**Crystals of the CdI2 type: lattice parameter c, maximum zone-centre phonon frequency without LO shift and minimum optical phonon frequency**

The table lists the lattice parameter c, maximum zone-centre phonon frequency without LO shift and minimum optical phonon frequency of 11 crystals of the CdI2 type, calculated with PET-OMat-S in UPET 0.3.1.

| crystal | c (Å) | max. phonon at Γ, no LO shift (cm⁻¹) | min. optical phonon at Γ (cm⁻¹) |
|---|---|---|---|
| LiAg2 | 6.857 | 359 | 52.58 |
| Co2Cu | 6.182 | 284 | 103.57 |
| NiRu2 | 6.371 | 241 | 108.71 |
| Al2Pt | 6.212 | 386 | 113.24 |
| Mg2Co | 6.796 | 260 | 128.29 |
| BaSi2 | 5.357 | 387 | 134.66 |
| Ta2B | 5.032 | 635 | 137.70 |
| MnCo2 | 5.980 | 313 | 141.03 |
| SrSi2 | 5.176 | 412 | 152.88 |
| Al2Co | 6.093 | 344 | 162.74 |
| CaSi2 | 4.915 | 433 | 183.12 |

The largest lattice parameter c in the table belongs to LiAg2 (6.857 Å), the smallest to CaSi2 (4.915 Å). As the minimum optical phonon frequency rises, the lattice parameter c mostly drops, though not in every case. Despite a minimum optical phonon frequency of 128.29 cm⁻¹, higher than the 103.57 cm⁻¹ of Co2Cu, Mg2Co has a lattice parameter c of 6.796 Å, which is larger than the 6.182 Å of Co2Cu. In the series CaSi2 4.915 Å, SrSi2 5.176 Å, BaSi2 5.357 Å, each step down the group brings a rise in lattice parameter c.